## Density and density of states near the Fermi level for a set of crystals of space group I4/mmm

This file holds density and density of states near the Fermi level for 11 crystals of space group I4/mmm. The values come from revPBE calculations run in SIESTA.

| crystal | density (g/cm³) | DOS within 0.2 eV of the Fermi level (states/eV per atom) |
|---|---|---|
| Hg | 13.694 | 0.2 |
| BaRu2P2 | 6.501 | 0.3 |
| BaRu2Bi2 | 9.144 | 0.4 |
| NaYBi | 5.820 | 0.4 |
| BaIr2P2 | 9.449 | 0.5 |
| W3Mo2 | 15.222 | 0.5 |
| TiH2 | 3.767 | 0.5 |
| Nb2W3 | 14.360 | 0.5 |
| HfAu2 | 16.710 | 0.5 |
| Al2Mo | 5.322 | 1.0 |
| Ti2W3 | 12.902 | 1.2 |

The density is highest for HfAu2 and lowest for TiH2. The values are 16.710 g/cm³ and 3.767 g/cm³. The density of states near the Fermi level does not follow the density in any clear way in these data.

Volumes from revPBE are usually a little larger than measured. Densities are therefore slightly too low.